## Lattice parameter a and band gap of crystals of space group P-4m2 that contain fluorine

This table lists the lattice parameter a and band gap of 14 crystals of space group P-4m2 that contain fluorine. All values were calculated with PBE in Quantum ESPRESSO.

```
crystal	a (Å)	band gap (eV)
V2HF	2.838	0.0
Cr2HF	2.856	0.0
Mn2HF	2.902	0.0
Ti2HF	2.938	0.0
Cu2NF	2.939	0.0
Zr2HF	3.275	0.0
LuVN2F2	3.527	0.5
ScTaN2F2	3.568	2.5
LuTaN2F2	3.619	2.4
TaInN2F2	3.627	1.3
LuNbN2F2	3.629	1.9
Ba2Ti2N3F3	4.077	1.4
Ba2Hf2N3F3	4.251	2.3
Ba2Zr2N3F3	4.273	1.8
```

As a rule, the lattice parameter a is larger where the band gap is larger. This is a tendency, not a strict law. ScTaN2F2 and Ba2Ti2N3F3 are an example where the tendency fails: the band gap of ScTaN2F2 is larger (2.5 eV against 1.4 eV), and still its lattice parameter a, 3.568 Å, is smaller than the 4.077 Å found for Ba2Ti2N3F3. The same happens for LuTaN2F2 and Ba2Zr2N3F3. Although LuTaN2F2 has a larger band gap (2.4 eV, against 1.8 eV for Ba2Zr2N3F3), its lattice parameter a is smaller, at 3.619 Å compared with 4.273 Å. The 3 crystals that contain barium have a mean lattice parameter a of 4.200 Å. The others have a mean of 3.247 Å. Measured band gaps are usually larger than those calculated with PBE.